### Computed values of density of states near the Fermi level and work function for films with (010) faces

This entry records calculated density of states near the Fermi level and work function for 12 films with (010) faces. All values were obtained with PBE as implemented in GPAW.

```
crystal         crystal structure    film  DOS within 0.2 eV of the Fermi level (states/eV per atom)  work function (eV)
GaAlSb2(010)                   Cm   5.5 Å                                                       0.26                4.43
TiTaNbC3(010)                Imm2   8.9 Å                                                       0.27                3.65
CuAsS(010)                   Pnma   7.7 Å                                                       0.32                5.04
WMoSi4(010)                  Cmmm  15.7 Å                                                       0.33                4.46
Sc2Pt3Si2(010)               Pbam  13.1 Å                                                       0.40                3.64
Nb3CN2(010)                  Immm   8.9 Å                                                       0.47                3.29
CoNiSiGe(010)              Pmc2_1   5.9 Å                                                       0.53                4.29
VW2Si4Ge2(010)               Fmmm  15.9 Å                                                       0.55                4.33
TaAl(010)                    Cmmm  10.5 Å                                                       0.60                4.09
MnCoP(010)                   Pnma   5.2 Å                                                       0.65                4.56
Te(010)                     Pm-3m   9.1 Å                                                       0.70                4.79
TiTaGe2(010)                 Amm2   9.1 Å                                                       0.83                3.77
```

Of the crystals in the table, CuAsS(010) has the largest work function (5.04 eV) and Nb3CN2(010) the smallest (3.29 eV). Comparing the work function with the density of states near the Fermi level across the table reveals no clear pattern. Of the crystals in the table, 3 contain tantalum. Their mean work function is 3.84 eV, while that of the other crystals is 4.31 eV.